**Computed minimum direct gaps of crystals of two elements**

I calculated the minimum direct gaps of 12 crystals of two elements with PBEsol+D3(BJ) in Quantum ESPRESSO. The results are in the table. Before these calculations, the structures were relaxed with PBE, a different method. Unlike the other columns, the mean atomic mass follows directly from the formula.

| crystal | mean atomic mass (u) | minimum direct gap (eV) |
|---|---|---|
| Al2O3 (R-3c) | 20.4 | 5.76 |
| ZnS (wurtzite) | 48.7 | 1.94 |
| SiO2 (P6_222) | 20.0 | 5.56 |
| BaBr2 (Pnma) | 99.0 | 4.30 |
| BaI2 (Pnma) | 130.4 | 3.42 |
| SiO2 (P3_121) | 20.0 | 5.79 |
| Si3N4 (P6_3/m) | 20.0 | 4.32 |
| Cu2O (Pn-3m) | 47.7 | 0.46 |
| SiO2 (P3_221) | 20.0 | 5.79 |
| SiC (zinc blende) | 20.0 | 4.44 |
| ZnS (NiAs type) | 48.7 | 1.42 |
| ZnS (R3m) | 48.7 | 1.90 |

There is a tendency for the minimum direct gap to be smaller in crystals whose mean atomic mass is higher. An exception is BaBr2: its mean atomic mass is higher than that of Cu2O (99.0 u against 47.7 u), yet its minimum direct gap is larger (4.30 eV against 0.46 eV).